Calculations with SevenNet-0, carried out in SevenNet, provided the volume per atom and density of the 13 crystals that contain aluminium given in the table. The column for the mean atomic mass contains no calculated results, since this quantity is determined by the formula.

```
crystal     structure  volume per atom (Å³)  density (g/cm³)  mean atomic mass (u)
Hf2AlCu          P3m1                 18.49           10.047                   112
AlGaIn2Sb4         Cm                 33.28            5.074                   102
Mn2AlW        Heusler                 12.87           10.342                    80
EuAlGa3          I4mm                 21.10            6.107                    78
AlIn3As2P2         Cm                 26.33            4.598                    73
AlW2N3           Immm                  9.58           12.609                    73
AlGaIn2S6          Cm                 21.92            3.929                    52
La2AlRuO6        I4/m                 11.98            6.958                    50
LaTiAlSnO6      F-43m                 11.64            6.112                    43
Ti3AlO6            R3                 10.17            4.351                    27
LiTi2AlO6        Pmm2                 13.44            2.788                    23
Al2O3            Ia-3                  9.02            3.756                    20
AlBN2            P3m1                  8.25            3.311                    16
```

The mean atomic masses and volumes per atom in the table are broadly correlated: crystals with a higher mean atomic mass mostly show a larger volume per atom. Counter to this tendency, the volume per atom of AlW2N3 (9.58 Å³) is smaller than that of LiTi2AlO6 (13.44 Å³), even though the mean atomic mass of AlW2N3 is higher (73 u vs 23 u). The volume per atom is largest for AlGaIn2Sb4 (33.28 Å³) and smallest for AlBN2 (8.25 Å³).